### Table of minimum direct gap, ionisation energy and electron affinity for films that contain hydrogen

Listed here are 7 films that contain hydrogen with their minimum direct gap, ionisation energy and electron affinity, all calculated with r2SCAN using GPAW. The geometries were taken from an earlier relaxation with PBE.

| crystal | crystal structure | film | minimum direct gap (eV) | ionisation energy (eV) | electron affinity (eV) |
|---|---|---|---|---|---|
| CsH(110) | CsCl type | 21.8 Å | 3.19 | 3.001 | 0.378 |
| RbKH2(11-20) | R-3m | 8.3 Å | 2.95 | 3.488 | 0.539 |
| Rb5H4Cl(001) | I4/mmm | 9.3 Å | 3.13 | 3.693 | 0.567 |
| SrH2(311) | fluorite | 10.6 Å | 2.62 | 4.107 | 1.882 |
| BaSrH4(101) | P4/mmm | 14.1 Å | 1.82 | 4.242 | 2.706 |
| ScH2Cl(11-20) | P6/mmm | 7.1 Å | 1.51 | 5.627 | 4.120 |
| KBH4(110) | F-43m | 9.4 Å | 6.08 | 6.817 | 0.736 |

The values of ionisation energy span the interval between CsH(110), with 3.001 eV, and KBH4(110), with 6.817 eV. There is a general tendency for a higher ionisation energy to be accompanied by a larger electron affinity. KBH4(110) is an exception: its ionisation energy is higher than that of BaSrH4(101) (6.817 eV against 4.242 eV), yet its electron affinity is smaller (0.736 eV against 2.706 eV).